# Computed density of states near the Fermi level and mean nearest-neighbour distance for crystals of space group R3m

The following table holds density of states near the Fermi level and mean nearest-neighbour distance of 12 crystals of space group R3m, as computed with PBE in VASP 6.6.1. Mean atomic mass needs no calculation. The formula fixes it.

| crystal | DOS within 0.2 eV of the Fermi level (states/eV per atom) | mean nearest-neighbour distance (Å) | mean atomic mass (u) |
|---|---|---|---|
| Cu2BiCl | 0.220 | 2.391 | 93 |
| CuBiTe2 | 0.300 | 2.747 | 132 |
| ZrTaCN | 0.306 | 2.241 | 75 |
| Li2Au | 0.350 | 2.689 | 70 |
| GaCuO2 | 0.384 | 1.925 | 41 |
| ZrAgS2 | 0.416 | 2.643 | 66 |
| Ta3VMoC5 | 0.449 | 2.191 | 75 |
| GaIn2AuSb4 | 0.470 | 2.747 | 123 |
| Mn2TeS | 0.533 | 2.496 | 67 |
| HgSiBiAs | 0.583 | 2.616 | 128 |
| TiWN | 0.587 | 2.100 | 82 |
| AgPtRh3 | 1.535 | 2.711 | 122 |

AgPtRh3 has the highest density of states near the Fermi level in the table, at 1.535 states/eV per atom, and Cu2BiCl the lowest, at 0.220 states/eV per atom. In this table the mean atomic mass and the density of states near the Fermi level show no clear relation. A close match in mean atomic mass (123 u for GaIn2AuSb4, 122 u for AgPtRh3) goes with a clear difference in density of states near the Fermi level (0.470 states/eV per atom against 1.535 states/eV per atom). Some of these crystals exist only on paper, and calculations like these do not show which of them can be made.